We use VASP with PBE to calculate the band gap, effective electron mass and effective hole mass of 8 crystals of space group Cm. The table shows the results.

```
crystal         band gap (eV)  electron mass (mₑ)  hole mass (mₑ)
Al2GaIn2As5              0.37                0.03            0.08
Ge5Te3SeS                0.60                0.19            0.25
GaInBN3                  1.24                0.22            0.48
Y2Sc3GaN6                0.46                0.27            0.51
Al8In2Sb2As3P5           0.51                0.36            0.34
Na4SiGeS4O2              2.56                0.43            1.84
YAlGaN3                  2.43                0.70            1.25
Nb2O5                    2.53                2.50            2.03
```

Crystals with a larger effective electron mass tend to have a larger effective hole mass as well. The trend breaks for Al8In2Sb2As3P5 and GaInBN3. Although the effective electron mass of Al8In2Sb2As3P5 is larger (0.36 mₑ, compared with 0.22 mₑ for GaInBN3), the effective hole mass of Al8In2Sb2As3P5 is smaller (0.34 mₑ, compared with 0.48 mₑ). Nb2O5 has the largest effective electron mass in the table (2.50 mₑ), and Al2GaIn2As5 has the smallest effective electron mass (0.03 mₑ). Some of these crystals exist only on paper, and calculations like these do not reveal whether all of them can be made.